### Computed values of mean nearest-neighbour distance and density for crystals that contain copper

Listed in the table are the mean nearest-neighbour distance and density of 7 crystals that contain copper, computed with PET-OMAD-S using the UPET code. The mean atomic mass was not obtained from the calculations but simply worked out from each formula.

| crystal | mean atomic mass (u) | mean nearest-neighbour distance (Å) | density (g/cm³) |
|---|---|---|---|
| AlCuO2 (P6_3/mmc) | 31 | 1.8667 | 5.13 |
| Al2InCu3O6 (C2/m) | 38 | 1.8826 | 5.70 |
| Co2CuPtO4 (P2/m) | 55 | 1.8909 | 9.31 |
| TaCuS2 (P6_3mc) | 77 | 2.2807 | 8.10 |
| Cu3As (I-43d) | 66 | 2.4004 | 8.20 |
| BaCu2Se2 (I4/mmm) | 84 | 2.6469 | 6.79 |
| In2CuAu3SnBi2 (P3m1) | 158 | 2.7508 | 10.98 |

The mean nearest-neighbour distance is largest for In2CuAu3SnBi2 (2.7508 Å) and smallest for AlCuO2 (1.8667 Å). The mean atomic mass follows the mean nearest-neighbour distance fairly well here. In most pairs of crystals, the one with the larger mean nearest-neighbour distance also has the higher mean atomic mass. Not every pair follows this pattern. Compare Cu3As and TaCuS2: Cu3As has the larger mean nearest-neighbour distance, 2.4004 Å to 2.2807 Å, and still its mean atomic mass, 66 u, is lower than the 77 u of TaCuS2.